# Change in volume per atom, density of states near the Fermi level and distance to the site's neighbours of point defects in crystals that contain selenium

The table below lists change in volume per atom, density of states near the Fermi level and distance to the site's neighbours for 18 point defects in crystals that contain selenium. All values are calculated, using PBE+D3(BJ) in VASP.

\begin{tabular}{lrrrrr}
\hline
crystal & crystal structure & defect & change in volume (\%) & DOS within 0.4 eV of the Fermi level (states/eV per atom) & mean distance to neighbours (Å) \\
\hline
Hf2Te2SeS & P3m1 & I-doped, cell of 24 atoms & 3.8 & 0.43 & 2.978 \\
TiSn3Se8 & C2/m & 12.5\% Sb & 3.7 & 0.31 & 2.795 \\
TiSnSe4 & P-3m1 & 25\% Bi & 3.6 & 0.46 & 3.293 \\
PtSeS & P3m1 & 20\% Bi & 2.5 & 0.27 & 2.758 \\
TaSnSe4 & P2/m & Bi-doped, cell of 24 atoms & 1.1 & 0.33 & 2.866 \\
Re2SeS3 & Pm & Cl-doped, cell of 24 atoms & 1.0 & 0.33 & 2.782 \\
HfSnTeSe3 & P3m1 & 8.33\% Cl & 0.7 & 0.24 & 2.808 \\
TiPd4Te6Se4 & P3m1 & 5.56\% I & 0.7 & 0.51 & 2.779 \\
VSeS & P3m1 & 25\% Br & 0.6 & 0.44 & 2.519 \\
TiPtTe2Se2 & Pm & Br-doped, cell of 24 atoms & 0.4 & 0.28 & 2.798 \\
ZrHfTiSe6 & P3m1 & 4.17\% Br & 0.4 & 0.25 & 2.757 \\
Pt2Te2SeS & P3m1 & P-doped, cell of 24 atoms & -0.3 & 0.27 & 2.475 \\
Pt2TeSe2S & Pm & Sb-doped, cell of 24 atoms & -0.4 & 0.28 & 2.666 \\
Sn2Te2SeS & P3m1 & Cl-doped, cell of 24 atoms & -0.4 & 0.34 & 2.839 \\
PtTeSe & P3m1 & Rh-doped, cell of 27 atoms & -0.5 & 0.30 & 2.573 \\
ZrTiSe2S2 & Pm & As-doped, cell of 24 atoms & -0.9 & 0.26 & 2.613 \\
TiPtSe4 & P-3m1 & 6.25\% As & -0.9 & 0.27 & 2.569 \\
TaSe2 & CdI2 type & 25\% P, −3\% biaxial strain in the (0001) plane & -4.2 & 0.45 & 2.466 \\
\hline
\end{tabular}

There is a rough trend. A larger change in volume per atom mostly comes with a larger distance to the site's neighbours. Compare PtSeS with 20% Bi with Cl-doped Sn2Te2SeS. PtSeS with 20% Bi has a larger change in volume per atom (2.5 % against −0.4 %). Its distance to the site's neighbours, though, is smaller: 2.758 Å against 2.839 Å. VSeS with 25% Br and Sb-doped Pt2TeSe2S are another exception. VSeS with 25% Br has the larger change in volume per atom, 0.6 % against −0.4 %. Still, its distance to the site's neighbours is smaller, 2.519 Å against 2.666 Å. The 5 crystals that contain tin have a mean distance to the site's neighbours of 2.920 Å. The others average 2.672 Å.